The density of states near the Fermi level, change in volume per atom and distance to the site's neighbours of 7 point defects in crystals that contain germanium are tabulated below. I obtained them from calculations with r2SCAN, carried out in the unnamed plane-wave code.

```
crystal     crystal structure                      defect  DOS within 0.4 eV of the Fermi level (states/eV per atom)  change in volume (%)  mean distance to neighbours (Å)
Ge7Pb                    Pmm2  Sb-doped, cell of 32 atoms                                                       0.13                  2.30                            2.774
Si3Ge2C                    Cm                    12.5% As                                                       0.12                  0.26                            2.394
Ge2Sn                    P3m1   B-doped, cell of 24 atoms                                                       0.12                 -3.81                            2.219
Ti2Si3Ge                 C222  Ga-doped, cell of 24 atoms                                                       0.37                  1.05                            2.866
Si4Ge3C                 P-43m  As-doped, cell of 64 atoms                                                       0.08                  0.05                            2.402
HfTiSi2Ge2               F222  Ta-doped, cell of 36 atoms                                                       0.30                  0.00                            2.801
Ge5Sn2Pb3                 R3m                    12.5% Bi                                                       0.13                  1.24                            2.802
```

I find the highest density of states near the Fermi level for Ga-doped Ti2Si3Ge, 0.37 states/eV per atom, and the lowest density of states near the Fermi level for As-doped Si4Ge3C, 0.08 states/eV per atom. The data show a positive link between distance to the site's neighbours and density of states near the Fermi level, although some crystals may not follow it. One exception is As-doped Si4Ge3C: its distance to the site's neighbours is larger than that of B-doped Ge2Sn (2.402 Å against 2.219 Å), yet its density of states near the Fermi level is lower (0.08 states/eV per atom against 0.12 states/eV per atom). Ta-doped HfTiSi2Ge2 and Ge5Sn2Pb3 with 12.5% Bi differ little in distance to the site's neighbours (2.801 Å versus 2.802 Å) and clearly in density of states near the Fermi level (0.30 states/eV per atom versus 0.13 states/eV per atom).